# Young's modulus, longitudinal speed of sound and density for a set of crystals that contain titanium

We used MACE with MACE-MPA-0 to calculate the Young's modulus, longitudinal speed of sound and density of 9 crystals that contain titanium. The table shows the values.

```
crystal            Young's modulus (GPa)  longitudinal speed of sound (km/s)  density (g/cm³)
TiV (I4_1/amd)                     46.76                                4.73              5.5
MgTiBi2O6 (R-3)                   152.65                                4.88              7.6
TiCrC (R3m)                       147.16                                6.44              5.6
Hf2TiNbO8 (I-4m2)                 196.76                                6.52              8.2
Ti2Co3Si4 (P-3m1)                 142.39                                6.68              5.1
MgTi4MnO8 (F-43m)                  92.45                                6.96              4.2
TiAl4Mo (P2/c)                    159.57                                7.12              4.5
ZrTi3N4O2 (Amm2)                   95.78                                7.36              3.5
TiVO4 (Pmmm)                      207.62                                8.33              4.3
```

Of all entries, Hf2TiNbO8 has the highest density (8.2 g/cm³). ZrTi3N4O2 has the lowest (3.5 g/cm³). Where the longitudinal speed of sound is higher, the density is usually lower.

Hf2TiNbO8 and TiV go against this tendency. The longitudinal speed of sound of Hf2TiNbO8 is higher (6.52 km/s against 4.73 km/s), yet its density is higher (8.2 g/cm³ against 5.5 g/cm³). Although TiCrC and Hf2TiNbO8 have similar longitudinal speeds of sound, 6.44 km/s and 6.52 km/s, their densities of 5.6 g/cm³ and 8.2 g/cm³ are clearly different.